Substitution energy and distance to the site's neighbours of iodine-doped crystals that contain selenium

The table lists the substitution energy and distance to the site's neighbours of 15 iodine-doped crystals that contain selenium. All values were calculated with SevenNet-l3i5+D3(BJ) in SevenNet 0.13.0.

```
crystal,crystal structure,defect,substitution energy (eV),mean distance to neighbours (Å)
FeSe2,Pnnm,"I-doped, cell of 24 atoms",0.8,2.54
Mo2Se3S,P3m1,"I-doped, cell of 36 atoms",1.0,2.70
Se,P3_221,"I-doped, cell of 27 atoms",-0.3,3.01
Sn4Se3S5,Pm,"I-doped, cell of 24 atoms",-0.5,3.04
W3MoTe2Se6,Pmm2,"I-doped, cell of 24 atoms",0.0,2.71
Ga3InSeS3,P3m1,"I-doped, cell of 32 atoms",0.3,2.75
ZrHf3Se8,P-3m1,"I-doped, cell of 36 atoms",0.0,2.96
W4Te3Se5,P3m1,"I-doped, cell of 36 atoms",0.1,2.72
Zn2TeSe,P3m1,"I-doped, cell of 36 atoms",-0.5,2.76
BiSbTeSe2,–,"I-doped, sheet, cell of 35 atoms",-0.6,3.29
GaSe,P6_3/mmc,"I-doped, +2.4% biaxial strain in the (0001) plane, cell of 32 atoms",0.2,2.79
Ga3InTeSe3,P3m1,"I-doped, cell of 32 atoms",0.2,2.85
Hf2Se3S,P3m1,"I-doped, cell of 24 atoms",0.6,2.93
PtSn3Se2S6,Cm,"I-doped, cell of 24 atoms",-0.3,2.94
BaGa4Se7,Pc,"I-doped, cell of 24 atoms",0.3,2.77
```

The substitution energy ranges from −0.6 eV for I-doped BiSbTeSe2 to 1.0 eV for I-doped Mo2Se3S. There is a trend. A higher substitution energy tends to go with a smaller distance to the site's neighbours. Not every pair follows the trend. Take I-doped Hf2Se3S and I-doped W3MoTe2Se6, with a substitution energy of 0.6 eV and 0.0 eV. The distance to the site's neighbours values are 2.93 Å and 2.71 Å. So the distance to the site's neighbours of I-doped Hf2Se3S is larger, against the trend. The energies below are for neutral defects, with atoms exchanged with the pure elements.